For 6 crystals that contain indium, the volume per atom, density of states near the Fermi level and formation energy were calculated with PBEsol+SOC using VASP 6.6.1. The results are given in the table. Values of the mean atomic mass were obtained from the formula, not from the calculations.

```
crystal           volume per atom (Å³)  mean atomic mass (u)  DOS within 0.2 eV of the Fermi level (states/eV per atom)  formation energy (eV/atom)
InBi2 (P6/mmm)                    30.5                 177.6                                                        0.5                      0.0159
LiIn (Fd-3m)                      19.4                  60.9                                                        0.2                     −0.3054
LiIn (R-3m)                       20.7                  60.9                                                        0.5                     −0.1973
LiIn (CsCl type)                  18.6                  60.9                                                        0.3                     −0.3119
Ti3InC (Pm-3m)                    14.8                  54.1                                                        0.7                     −0.6269
Mg3InC (Pm-3m)                    17.7                  39.9                                                        0.3                      0.1245
```

For most pairs of crystals in the table, the one with the larger volume per atom also has the higher mean atomic mass. Although the volume per atom of Mg3InC (17.7 Å³) is larger than that of Ti3InC (14.8 Å³), the mean atomic mass of Mg3InC (39.9 u) is lower than that of Ti3InC (54.1 u). Of the crystals in the table, InBi2 has the largest volume per atom (30.5 Å³) and Ti3InC the smallest volume per atom (14.8 Å³).